Calculated shear modulus, density and elastic constant C13 are given for 13 crystals that contain manganese. The calculations used SevenNet-l3i5 and were run in SevenNet. The mean atomic mass requires no calculation beyond the formula of each crystal.

| crystal | structure | mean atomic mass (u) | shear modulus (GPa) | density (g/cm³) | C13 (GPa) |
|---|---|---|---|---|---|
| Mn3Ni3AsP2 | P-6 | 53 | 57.31 | 7.39 | 128.3 |
| Mn2HgTe2Se | P3m1 | 107 | 11.30 | 5.75 | 28.4 |
| Mn2Cu2BiAs | P4mm | 87 | 25.10 | 8.60 | 28.2 |
| Ba2MnCdO4 | P4/mmm | 63 | 32.48 | 5.87 | 27.2 |
| MnAlCoNi | P4mm | 50 | 50.20 | 7.11 | 132.8 |
| LaMnZn2 | P4/mmm | 81 | 25.67 | 7.03 | 54.7 |
| MgMn2Ni4Si | R-3m | 50 | 32.25 | 6.78 | 77.5 |
| Ca3MnO4 | P4/mmm | 30 | 65.75 | 3.68 | 67.4 |
| MnCoP | P-62m | 48 | 68.79 | 7.11 | 90.6 |
| La2MnCoGe2 | P-4m2 | 89 | 17.91 | 7.01 | 50.0 |
| Mg4MnS5 | P3m1 | 31 | 18.17 | 2.27 | 41.0 |
| Na4MnTe2Cl2 | I4/mmm | 53 | 9.86 | 3.27 | 8.9 |
| MnCoRu2Ge2 | P3m1 | 77 | 35.88 | 9.66 | 149.1 |

The elastic constant C13 ranges from 8.9 GPa for Na4MnTe2Cl2 to 149.1 GPa for MnCoRu2Ge2. A higher shear modulus mostly goes with a higher elastic constant C13 in this set.

The tendency does not hold for Ba2MnCdO4 compared with La2MnCoGe2. With a higher shear modulus (32.48 GPa, against 17.91 GPa for La2MnCoGe2), Ba2MnCdO4 has a lower elastic constant C13, 27.2 GPa against 50.0 GPa. The 3 crystals that contain nickel have a mean elastic constant C13 of 112.9 GPa. For the others the mean is 54.5 GPa.